For 16 films with (110) faces, the electron affinity and band gap below were calculated with LDA in GPAW. Structures: relaxed with r2SCAN before the calculations reported here.

| crystal | crystal structure | film | electron affinity (eV) | band gap (eV) |
|---|---|---|---|---|
| K2SiF6(110) | Fm-3m | 5.7 Å | 1.687 | 6.64 |
| RbBr(110) | rock salt | 9.9 Å | 2.105 | 3.56 |
| HfO2(110) | I4_1/amd | 8.4 Å | 2.856 | 3.79 |
| YPO4(110) | I4_1/amd | 12.2 Å | 2.893 | 4.74 |
| SnC(110) | zinc blende | 10.8 Å, H-capped | 2.988 | 1.63 |
| SrCaTe2(110) | P4/mmm | 12.9 Å | 3.067 | 1.73 |
| SiGe(110) | zinc blende | 21.8 Å, H-capped | 3.607 | 0.76 |
| MgSe(110) | zinc blende | 16.8 Å | 3.859 | 2.54 |
| ZnSe(110) | zinc blende | 6.0 Å | 4.082 | 1.82 |
| HgTe(110) | zinc blende | 9.2 Å | 4.496 | 0.68 |
| InCuSe2(110) | I-42d | 6.1 Å | 4.696 | 0.71 |
| HgSe(110) | zinc blende | 8.7 Å | 5.005 | 0.54 |
| ZnO(110) | zinc blende | 8.0 Å | 5.048 | 1.20 |
| BAs(110) | zinc blende | 22.0 Å | 5.079 | 0.23 |
| HfSnS4(110) | Imma | 10.4 Å | 5.364 | 0.97 |
| TiO2(110) | rutile | 13.0 Å | 5.658 | 2.02 |

As a tendency, the band gap is smaller where the electron affinity is larger. Compare TiO2(110) and SiGe(110): TiO2(110) has the larger electron affinity (5.658 eV, 3.607 eV), but the larger band gap (2.02 eV, 0.76 eV). The largest electron affinity belongs to TiO2(110), at 5.658 eV, and the smallest electron affinity to K2SiF6(110), at 1.687 eV.